Calculations with rev-vdW-DF2 in VASP 6.6.1 provide the density and volume per atom of the 12 crystals that contain tin gathered in the table below. The mean atomic mass is listed alongside the calculated values, although it follows simply from the composition given by the formula.

```
crystal      structure  mean atomic mass (u)  density (g/cm³)  volume per atom (Å³)
SnPb4SeS4          R3m                   115            7.198                26.639
Sn6C             P-31c                   103            7.209                23.834
SnSe            P4/nmm                    99            5.969                27.495
Ge2SnSb2Se6        R3m                    89            5.703                25.974
GeSnTeS           Amm2                    88            5.621                25.921
Ge3SnTeSeS2         Pm                    76            5.141                24.517
WSnS4               Cm                    72            5.751                20.731
GeSn2C2            R3m                    67            6.384                17.380
TiSnSe2S2           Cm                    65            4.668                23.040
MoSnS4            Pmma                    57            4.747                19.990
NbSnS4            C2/m                    57            4.354                21.605
Zr3SnS8             Cm                    54            3.924                22.882
```

A tendency can be seen between the two properties, in that a larger volume per atom usually comes with a higher mean atomic mass. A departure from this tendency is seen for Zr3SnS8 and GeSn2C2. Of the two, Zr3SnS8 has the larger volume per atom, 22.882 Å³ compared with 17.380 Å³, whereas its mean atomic mass, 54 u, is lower than the 67 u of GeSn2C2. The tendency is broken as well by Ge2SnSb2Se6 and Sn6C. Of the two, Ge2SnSb2Se6 has the larger volume per atom (25.974 Å³ against 23.834 Å³), whereas its mean atomic mass is lower: 89 u for Ge2SnSb2Se6 and 103 u for Sn6C.